### A table of maximum atomic spin moment and maximum gap near the Fermi level for point defects in crystals that contain oxygen

Below are 8 point defects in crystals that contain oxygen. For each one the table gives the maximum atomic spin moment and maximum gap near the Fermi level, as calculated with PBE in CP2K. Before these calculations, the crystal structures were relaxed with r2SCAN.

```
crystal   crystal structure                                      defect  max. spin moment of an atom (μB)  max. gap near the Fermi level (eV)
Na2MoO4              spinel                   V-doped, cell of 28 atoms                             0.281                                 3.8
SiGe3O8                  C2                  In-doped, cell of 24 atoms                             0.327                                 3.4
LuYTa2O8                 C2                                     12.5% N                             0.784                                 2.7
ZrHf3O8               P-42m  Hf vacancy (site 2 of 2), cell of 23 atoms                             0.801                                 2.7
YAlO3                   R32                                    12.5% Ti                             0.877                                 2.9
LiTaO3                  R3c                Ta vacancy, cell of 39 atoms                             1.094                                 2.3
MgCr2O4            I4_1/amd                Cr vacancy, cell of 27 atoms                             3.013                                 0.8
MnCO3                  R-3c                Mn vacancy, cell of 39 atoms                             4.827                                 1.4
```

- The largest maximum gap near the Fermi level in the table belongs to V-doped Na2MoO4 (3.8 eV). The smallest maximum gap near the Fermi level belongs to the Cr vacancy in MgCr2O4 (0.8 eV).
- Crystals with a larger maximum atomic spin moment tend to have a smaller maximum gap near the Fermi level, though there are exceptions.
- Exceptions exist. Take YAlO3 with 12.5% Ti: its maximum atomic spin moment, 0.877 μB, is larger than that of LuYTa2O8 with 12.5% N, 0.784 μB. Yet its maximum gap near the Fermi level, 2.9 eV, is larger than that of LuYTa2O8 with 12.5% N, 2.7 eV.